### Computed density of states near the Fermi level and mean nearest-neighbour distance, films that contain boron

The table lists the density of states near the Fermi level and mean nearest-neighbour distance of 11 films that contain boron, calculated with PBEsol in GPAW 26.7.0.

| crystal | crystal structure | film | DOS within 0.2 eV of the Fermi level (states/eV per atom) | mean nearest-neighbour distance (Å) |
|---|---|---|---|---|
| W2B(101) | I4/mcm | 5.4 Å | 0.72 | 2.2873 |
| Ta9Ga4B2(100) | – | 10 Å, B at the surface | 0.69 | 2.4373 |
| ScB2(11-20) | P6/mmm | 4.7 Å | 0.67 | 1.9602 |
| TiB(010) | Pnma | 7.6 Å | 0.62 | 2.0153 |
| Co3BP2(100) | – | 8 Å, B at the surface | 0.62 | 2.1049 |
| Co4BP3(001) | – | 11 Å, B at the surface | 0.53 | 2.1235 |
| Zr3Hf2B10(11-20) | – | 8 Å, Hf at the surface | 0.45 | 2.0064 |
| Sc2Zr3B10(11-20) | – | 8 Å, Sc at the surface | 0.40 | 1.9787 |
| Zr2Al3B10(11-20) | – | 8 Å, Zr at the surface | 0.36 | 1.9101 |
| AlB2(10-11) | P6/mmm | 6.1 Å | 0.29 | 1.8877 |
| Sc3Hf2B5C5(11-20) | – | 7 Å, Hf at the surface | 0.26 | 1.8993 |

W2B(101) has the highest density of states near the Fermi level in the table (0.72 states/eV per atom), and Sc3Hf2B5C5(11-20) has the lowest density of states near the Fermi level (0.26 states/eV per atom). In general, the mean nearest-neighbour distance increases with the density of states near the Fermi level, though not in every case. Compare ScB2(11-20) and Co4BP3(001). With 0.67 states/eV per atom, the density of states near the Fermi level of ScB2(11-20) is higher than the 0.53 states/eV per atom of Co4BP3(001), yet its mean nearest-neighbour distance, 1.9602 Å, is smaller than 2.1235 Å. A mean density of states near the Fermi level of 0.40 states/eV per atom holds for the 3 crystals that contain zirconium. The rest average 0.55 states/eV per atom.